Here are 8 crystals of space group I4/mmm with their elastic constant C33 and Fermi velocity. Every value was computed with PBEsol, and the runs were done in GPAW.

```
crystal	C33 (GPa)	mean Fermi velocity (×10⁵ m/s)
Cd	149	14.468
Au	236	13.654
Hg	30	11.797
Na	9	10.706
HfH2	180	5.136
ZrH2	158	4.603
Ca	23	3.052
V2Ga	263	2.659
```

There is no clear link between the elastic constant C33 and the Fermi velocity in these results. At the top of the range, the Fermi velocity of Cd is highest, at 14.468 ×10⁵ m/s. At the bottom sits V2Ga, with 2.659 ×10⁵ m/s.